For 6 films that contain osmium, the surface energy and mean nearest-neighbour distance were calculated with PBEsol using Quantum ESPRESSO. The results are tabulated below.

<table>
<tr><th>crystal</th><th>crystal structure</th><th>film</th><th>surface energy (J/m²)</th><th>mean nearest-neighbour distance (Å)</th></tr>
<tr><td>OsSbS(001)</td><td>P2_1/c</td><td>11.6 Å</td><td>1.41</td><td>2.38</td></tr>
<tr><td>Ba2LiOsO6(110)</td><td>Fm-3m</td><td>11.4 Å</td><td>0.68</td><td>2.06</td></tr>
<tr><td>OsS2(100)</td><td>Pnnm</td><td>9.0 Å</td><td>2.35</td><td>2.23</td></tr>
<tr><td>ZrOs2(10-10)</td><td>P6_3/mmc</td><td>9.0 Å</td><td>3.03</td><td>2.63</td></tr>
<tr><td>TiOs(110)</td><td>CsCl type</td><td>10.8 Å</td><td>3.20</td><td>2.60</td></tr>
<tr><td>Cd3Os4Si3(100)</td><td>C2/m</td><td>14.0 Å</td><td>1.42</td><td>2.51</td></tr>
</table>

A larger mean nearest-neighbour distance tended to go with a higher surface energy. OsSbS(001) (mean nearest-neighbour distance 2.38 Å, surface energy 1.41 J/m²) and OsS2(100) (mean nearest-neighbour distance 2.23 Å, surface energy 2.35 J/m²) did not fit: the crystal with the larger mean nearest-neighbour distance had the lower surface energy.